Results for crystals of space group Cmcm: density and volume per atom

Using the unnamed code with HSE06, we calculated the density and volume per atom of 16 crystals of space group Cmcm. The table summarizes the values. Unlike the other columns, the mean atomic mass comes from the formula alone, not from the calculations.

```json
[
  {"crystal": "MgZr2O5", "mean atomic mass (u)": 35.84, "density (g/cm³)": 4.44, "volume per atom (Å³)": 13.4},
  {"crystal": "NiMoO4", "mean atomic mass (u)": 36.44, "density (g/cm³)": 4.71, "volume per atom (Å³)": 12.8},
  {"crystal": "MgGeO3", "mean atomic mass (u)": 28.99, "density (g/cm³)": 5.31, "volume per atom (Å³)": 9.1},
  {"crystal": "Ti2Nb", "mean atomic mass (u)": 62.88, "density (g/cm³)": 5.97, "volume per atom (Å³)": 17.5},
  {"crystal": "AlCu2", "mean atomic mass (u)": 51.36, "density (g/cm³)": 6.72, "volume per atom (Å³)": 12.7},
  {"crystal": "NiB", "mean atomic mass (u)": 34.75, "density (g/cm³)": 7.37, "volume per atom (Å³)": 7.8},
  {"crystal": "HfSi2", "mean atomic mass (u)": 78.22, "density (g/cm³)": 8.01, "volume per atom (Å³)": 16.2},
  {"crystal": "AlAg2", "mean atomic mass (u)": 80.91, "density (g/cm³)": 8.02, "volume per atom (Å³)": 16.7},
  {"crystal": "Ti2Ta", "mean atomic mass (u)": 92.23, "density (g/cm³)": 8.71, "volume per atom (Å³)": 17.6},
  {"crystal": "Ti2W", "mean atomic mass (u)": 93.19, "density (g/cm³)": 9.42, "volume per atom (Å³)": 16.4},
  {"crystal": "InAg2", "mean atomic mass (u)": 110.19, "density (g/cm³)": 9.50, "volume per atom (Å³)": 19.3},
  {"crystal": "HfCo2SiGe", "mean atomic mass (u)": 79.41, "density (g/cm³)": 9.76, "volume per atom (Å³)": 13.5},
  {"crystal": "Ag2Au", "mean atomic mass (u)": 137.57, "density (g/cm³)": 12.92, "volume per atom (Å³)": 17.7},
  {"crystal": "HfPb2", "mean atomic mass (u)": 197.63, "density (g/cm³)": 13.15, "volume per atom (Å³)": 25.0},
  {"crystal": "Cu2Pt", "mean atomic mass (u)": 107.39, "density (g/cm³)": 13.54, "volume per atom (Å³)": 13.2},
  {"crystal": "Ta3Ru", "mean atomic mass (u)": 160.98, "density (g/cm³)": 16.05, "volume per atom (Å³)": 16.7}
]
```

The mean atomic mass and the volume per atom mostly move in the same direction. A crystal with a higher mean atomic mass usually also has a larger volume per atom. Compare Cu2Pt and Ti2Nb: the mean atomic mass is higher for Cu2Pt (107.39 u as opposed to 62.88 u), yet the volume per atom of Cu2Pt is smaller, at 13.2 Å³ against 17.5 Å³. Of the crystals in the table, 3 contain oxygen. Their mean volume per atom is 11.8 Å³, while the remaining crystals average 16.2 Å³.